The table holds 8 crystals of space group Pnnm. It lists their densities of states near the Fermi level. Quantum ESPRESSO 7.5 was used to compute these with LDA. The column for mean atomic mass needs no calculation. It follows directly from the formula.

| crystal | mean atomic mass (u) | DOS within 0.2 eV of the Fermi level (states/eV per atom) |
|---|---|---|
| CoS2 | 41.0 | 0.88 |
| CoTe2 | 104.7 | 0.87 |
| CoSe2 | 72.3 | 0.82 |
| FeHSe2 | 53.7 | 0.56 |
| WMoN2 | 77.0 | 0.41 |
| NiAs2 | 69.5 | 0.40 |
| FeB4 | 19.8 | 0.32 |
| CuAuSn2 | 124.5 | 0.32 |

In the series CoS2 0.88 states/eV per atom, CoSe2 0.82 states/eV per atom, CoTe2 0.87 states/eV per atom, one element moves down its group. The density of states near the Fermi level neither rises nor falls all the way. In this table, the mean atomic mass and the density of states near the Fermi level show no clear relation. Among the crystals here, 3 contain cobalt. For these, the density of states near the Fermi level averages 0.86 states/eV per atom. For all others it averages 0.40 states/eV per atom.